**Crystals that contain nitrogen: volume per atom and density**

The table below gives the volume per atom and density of 8 crystals that contain nitrogen, as calculated with PBE in VASP 6.6.1. The mean atomic mass given in the table is determined by the composition alone and does not derive from the calculations.

| crystal | structure | volume per atom (Å³) | mean atomic mass (u) | density (g/cm³) |
|---|---|---|---|---|
| Hf5Nb3N8 | P2/m | 11.4 | 80.20 | 11.71 |
| Hf2Ti2MoN5 | Imm2 | 10.6 | 61.87 | 9.70 |
| NbN | P6_3/mmc | 10.9 | 53.46 | 8.15 |
| Al2In3Sb3N2 | Imm2 | 24.2 | 79.17 | 5.42 |
| AlGa5PN5 | P3m1 | 12.9 | 39.72 | 5.11 |
| AlInB2N4 | P-4m2 | 9.2 | 27.43 | 4.97 |
| YAl2N3 | Pmmm | 10.9 | 30.82 | 4.70 |
| Sc3AlN4 | P-43m | 13.6 | 27.23 | 3.33 |

At the upper end of the range in density stands Hf5Nb3N8, with 11.71 g/cm³. At the lower end stands Sc3AlN4, with 3.33 g/cm³. The density generally increases with the mean atomic mass. Where the mean atomic mass is higher, the density is for the most part higher too. An exception is found in Al2In3Sb3N2 and Hf2Ti2MoN5. The mean atomic mass of Al2In3Sb3N2 is higher (79.17 u against 61.87 u), but its density, at 5.42 g/cm³, is lower than that of Hf2Ti2MoN5, at 9.70 g/cm³. That Al2In3Sb3N2 is less dense than Hf2Ti2MoN5 is explained by the volume per atom. The value for Al2In3Sb3N2 is 24.2 Å³ and that for Hf2Ti2MoN5 is 10.6 Å³, which more than compensates for the heavier atoms of Al2In3Sb3N2. A similar mean atomic mass, 80.20 u for Hf5Nb3N8 and 79.17 u for Al2In3Sb3N2, is accompanied here by a distinct difference in density, 11.71 g/cm³ as compared with 5.42 g/cm³. Taking separately the 5 crystals that contain aluminium, one obtains a mean density of 4.71 g/cm³. The remaining crystals give 9.85 g/cm³.